# Mean nearest-neighbour distance and layer spacing of sheets that contain magnesium

This table holds mean nearest-neighbour distance and layer spacing of 12 sheets that contain magnesium. Each value is a PET-OMat-S+D3(BJ) result from UPET.

```
crystal,form,mean nearest-neighbour distance (Å),layer spacing (Å)
MgSn2O3,2 layers,2.06,4.6196
MgMn2O8,3 layers,1.64,5.7407
CaMgCl4,2 layers,2.56,5.8336
MgZnCl4,2 layers,2.48,5.8409
CaMg2Cl6,2 layers,2.53,5.8470
Mg2ZnCl6,2 layers,2.49,5.8607
MgBr2,4 layers,2.67,6.2533
Mg2SnBr6,2 layers,2.72,6.3129
MgCl2,"turned 180°, Cl over Cl",2.50,6.3893
MgPSe3,3 layers,2.31,6.6452
MgCdI4,2 layers,2.94,6.8598
MgPb3I8,2 layers,3.11,6.9523
```

The layer spacing ranges from 4.6196 Å for MgSn2O3 to 6.9523 Å for MgPb3I8. Mean nearest-neighbour distance and layer spacing tend to rise together. A larger mean nearest-neighbour distance usually comes with a larger layer spacing. CaMgCl4 and MgPSe3 go against this. CaMgCl4 has the larger mean nearest-neighbour distance (2.56 Å against 2.31 Å), yet its layer spacing is smaller: 5.8336 Å against 6.6452 Å.